### Values of minimum optical phonon frequency, volume per atom, density and maximum zone-centre phonon frequency without LO shift in crystals that contain antimony

The table below lists the minimum optical phonon frequency, volume per atom, density and maximum zone-centre phonon frequency without LO shift of 10 crystals that contain antimony, all calculated with PBEsol+D3 in SIESTA.

\begin{tabular}{lrrrrr}
\hline
crystal & structure & min. optical phonon at Γ (cm⁻¹) & volume per atom (Å³) & density (g/cm³) & max. phonon at Γ, no LO shift (cm⁻¹) \\
\hline
BiSbTe3 & R3m & 49 & 32.180 & 7.36 & 161.78 \\
In2BiSb & R3m & 25 & 35.977 & 6.47 & 176.91 \\
BiSbS3 & R3m & 57 & 23.852 & 5.94 & 279.71 \\
GaIn2Sb3 & Imm2 & 38 & 32.419 & 5.67 & 211.59 \\
In2SbAs & P-4m2 & 40 & 31.257 & 5.66 & 203.59 \\
Ga3SbAs2 & I-4m2 & 55 & 24.658 & 5.40 & 258.91 \\
Al2BiSb & R3m & 39 & 30.541 & 5.23 & 322.61 \\
InAlSb2 & R3m & 38 & 31.714 & 5.04 & 317.80 \\
AlGa3Sb2P2 & Amm2 & 41 & 24.205 & 4.64 & 416.56 \\
BSbO4 & P6\_422 & -164 & 14.556 & 3.74 & 1041.98 \\
\hline
\end{tabular}

On the whole, the density goes down as the maximum zone-centre phonon frequency without LO shift goes up: where the maximum zone-centre phonon frequency without LO shift is higher, the density is mostly lower. Compare BiSbS3 with In2SbAs: the maximum zone-centre phonon frequency without LO shift is 279.71 cm⁻¹ for BiSbS3 and 203.59 cm⁻¹ for In2SbAs, so BiSbS3 has the higher maximum zone-centre phonon frequency without LO shift. Even so, its density of 5.94 g/cm³ is higher than the 5.66 g/cm³ of In2SbAs. The density is highest for BiSbTe3 (7.36 g/cm³) and lowest for BSbO4 (3.74 g/cm³). In the phonon table, a negative frequency is how an imaginary frequency is listed. An imaginary frequency means that the structure is not stable in this form.